Band gaps for a set of crystals of space group Pna2_1

The table below lists the calculated band gaps of 11 crystals of space group Pna2_1, obtained with HSE06@PBE in GPAW 26.7.0. Structural relaxation was not part of these runs: it had been done before with PBE. Unlike the other columns, the mean atomic mass comes from the chemical formula, not from the calculations.

| crystal | band gap (eV) | mean atomic mass (u) |
|---|---|---|
| ZnSiN2 | 4.7 | 30 |
| GeO2 | 5.3 | 35 |
| MgSiAs2 | 2.0 | 51 |
| Al2O3 | 6.7 | 20 |
| CdAs2 | 1.3 | 87 |
| CdP2 | 2.1 | 58 |
| RbAlO2 | 5.4 | 36 |
| MgSiSb2 | 1.2 | 74 |
| GaInO3 | 2.9 | 47 |
| MgSiP2 | 2.5 | 29 |
| MgSiN2 | 5.3 | 20 |

Next, set mean atomic mass against band gap. On the whole, the crystals with a higher mean atomic mass are those with a smaller band gap. RbAlO2 runs against this trend. Its mean atomic mass is higher than that of MgSiP2 (36 u against 29 u), yet its band gap is larger (5.4 eV against 2.5 eV). At the top of the range stands Al2O3, with a band gap of 6.7 eV. At the bottom stands MgSiSb2, with 1.2 eV.